This table gives calculated mean nearest-neighbour distance, work function and density of states near the Fermi level of 12 films that contain titanium. The calculations were done with r2SCAN in VASP.

| crystal | crystal structure | film | mean nearest-neighbour distance (Å) | work function (eV) | DOS within 0.2 eV of the Fermi level (states/eV per atom) |
|---|---|---|---|---|---|
| Ti2Cu(001) | I4/mmm | 5.3 Å | 2.6354 | 3.93 | 2.572 |
| Ti2SiGe(100) | C2/m | 8.7 Å | 2.6252 | 3.72 | 0.631 |
| TiTaRu2(110) | P4/mmm | 4.3 Å | 2.5597 | 4.39 | 0.762 |
| ZrTiSi3Ge(100) | C2 | 4.3 Å | 2.4843 | 4.01 | 0.402 |
| ZrTiSi4(010) | P-1 | 5.0 Å | 2.4683 | 4.15 | 0.404 |
| TiPdSi2(010) | P2_1/m | 3.5 Å | 2.4369 | 4.69 | 0.693 |
| TiAl2Co(11-20) | R3m | 7.1 Å | 2.4165 | 3.84 | 0.800 |
| TiFe(110) | CsCl type | 4.1 Å | 2.3836 | 4.32 | 1.298 |
| Ti2NiIrSi2(100) | Pmn2_1 | 7.4 Å | 2.3700 | 4.55 | 0.722 |
| Hf3Ti2C5(010) | Immm | 9.0 Å | 2.2031 | 4.11 | 0.157 |
| ZrTi2N3(100) | C2/m | 19.6 Å | 2.1096 | 2.35 | 0.373 |
| Ti3MoN2(010) | Imm2 | 8.3 Å | 2.0212 | 3.58 | 0.790 |

Across these crystals, the density of states near the Fermi level varies without a clear dependence on the mean nearest-neighbour distance. Ti2Cu(001) has the highest density of states near the Fermi level in the table (2.572 states/eV per atom), and Hf3Ti2C5(010) has the lowest density of states near the Fermi level (0.157 states/eV per atom).